Crystals of space group P-4m2 that contain phosphorus compared by mean nearest-neighbour distance and density

The mean nearest-neighbour distance and density of 12 crystals of space group P-4m2 that contain phosphorus were calculated with VASP 6.6.1 at the PBEsol level and are collected in the table. The mean atomic mass follows from the formula alone and needs no calculation.

```
crystal,mean nearest-neighbour distance (Å),mean atomic mass (u),density (g/cm³)
Li2Zn2PN,2.2301,31.60,4.2
Al6AsP5,2.3792,32.64,2.6
MgGeP2,2.3917,39.72,3.0
ZnGeP2,2.3305,49.99,4.2
CdSiP2,2.3422,50.61,4.0
Mg2CdAsP,2.6426,53.38,4.4
ZnSnP2,2.3988,61.51,4.6
BaNaInP2,2.9713,67.42,3.4
RbSrInP2,2.9394,69.97,3.2
In6AsP5,2.5558,76.56,4.9
In2AsP,2.5766,83.88,5.2
In3AgP2Te2,2.6280,96.18,5.5
```

Crystals with a higher mean atomic mass tend to have a larger mean nearest-neighbour distance as well. Compare In6AsP5 and Mg2CdAsP: 76.56 u against 53.38 u for the mean atomic mass, but 2.5558 Å against 2.6426 Å for the mean nearest-neighbour distance, so the mean nearest-neighbour distance of In6AsP5 is smaller despite its higher mean atomic mass.